## Table of ionisation energy, electron affinity and band gap for films that contain oxygen

The following table gives calculated values of ionisation energy, electron affinity and band gap for 9 films that contain oxygen. All calculations used LDA and were run in CP2K. The geometries used here come from an earlier relaxation with PBEsol.

```
crystal,crystal structure,film,ionisation energy (eV),electron affinity (eV),band gap (eV)
Cd2SnO4(010),Pbam,14.9 Å,6.277,5.8,0.48
V2O5(010),Pmmn,5.8 Å,6.889,5.5,1.40
Zn3CdO4(11-20),P3m1,6.6 Å,6.331,5.2,1.10
GaInCu2O4(11-20),P-3m1,4.7 Å,5.044,4.8,0.26
Cu2O(111),Pn-3m,7.3 Å,5.302,4.7,0.61
AlAgO2(11-20),R-3m,7.2 Å,5.494,4.1,1.41
ScAlO3(11-20),R3c,10.1 Å,6.968,3.2,3.79
MgO(11-20),wurtzite,6.6 Å,5.837,3.0,2.83
NaSc2AgO4(010),C2/m,6.4 Å,5.118,2.4,2.70
```

- The band gap ranges from 0.26 eV for GaInCu2O4(11-20) to 3.79 eV for ScAlO3(11-20).
- As a rule, though not without exception, a crystal with a larger band gap has a smaller electron affinity.
- The trend does not hold for every pair. V2O5(010) has the larger band gap (1.40 eV against 0.26 eV), yet its electron affinity is larger than that of GaInCu2O4(11-20) (5.5 eV against 4.8 eV).